# Calculated change in volume per atom and density of states near the Fermi level of point defects in crystals that contain silicon

Calculations with PBEsol in VASP were carried out for 12 point defects in crystals that contain silicon, and the resulting change in volume per atom and density of states near the Fermi level are collected below.

| crystal | crystal structure | defect | change in volume (%) | DOS within 0.4 eV of the Fermi level (states/eV per atom) |
|---|---|---|---|---|
| CoNi3Si2 | Pmc2_1 | Sb-doped, cell of 24 atoms | 3.7 | 0.516 |
| TiSi2 | Cmcm | 25% Ga | 3.1 | 0.333 |
| SiC | Pmm2 | N-doped, cell of 48 atoms | 1.4 | 0.161 |
| Ti2WMoSi4 | Pmm2 | Hf-doped, cell of 32 atoms | 1.3 | 0.452 |
| SiGeSn | P3m1 | Bi-doped, cell of 24 atoms | 1.3 | 0.204 |
| Ti3NbSi8 | Amm2 | 6.25% As | 1.2 | 0.397 |
| TiTaSi4 | F222 | 16.7% Zr | 1.1 | 0.264 |
| Ni7Si4 | P-6m2 | Zn-doped, cell of 33 atoms | 0.8 | 0.468 |
| LaRu2Si2 | I4/mmm | Ge-doped, cell of 25 atoms | 0.5 | 0.485 |
| CoCuSi4 | R-3m | As-doped, +4.5% biaxial strain in the (0001) plane, cell of 24 atoms | 0.5 | 0.340 |
| Si4GeSn2C5 | Pm | In-doped, cell of 24 atoms | −0.2 | 0.103 |
| WSiC2 | P3m1 | N-doped, cell of 36 atoms | −0.7 | 0.334 |

No clear relation between the density of states near the Fermi level and the change in volume per atom is found in this table. If the table is divided, the 3 crystals that contain carbon give a mean change in volume per atom of 0.2 %, and the others give 1.5 %.